For 6 films with (100) faces, the mean nearest-neighbour distance and surface energy listed here were calculated with PET-OMat-S, using UPET.

| crystal | crystal structure | film | mean nearest-neighbour distance (Å) | surface energy (J/m²) |
|---|---|---|---|---|
| InSb(100) | I-4m2 | 11.9 Å | 3.03 | 0.243 |
| FeBiI(100) | Pmn2_1 | 7.5 Å | 2.55 | 0.461 |
| BaSrSi4(100) | I-4m2 | 4.5 Å | 2.62 | 0.655 |
| NiSb2(100) | Pnnm | 10.4 Å | 2.49 | 0.979 |
| CoNi3(100) | I4/mmm | 6.9 Å | 2.43 | 2.482 |
| TiNiSi(100) | Pnma | 12.2 Å | 2.38 | 2.508 |

Of the crystals listed, InSb(100) has the largest mean nearest-neighbour distance, 3.03 Å, and TiNiSi(100) the smallest, 2.38 Å. A higher surface energy is, for the most part, accompanied by a smaller mean nearest-neighbour distance. For BaSrSi4(100), the surface energy of 0.655 J/m² exceeds the 0.461 J/m² of FeBiI(100), yet its mean nearest-neighbour distance is larger, 2.62 Å against 2.55 Å, contrary to the trend.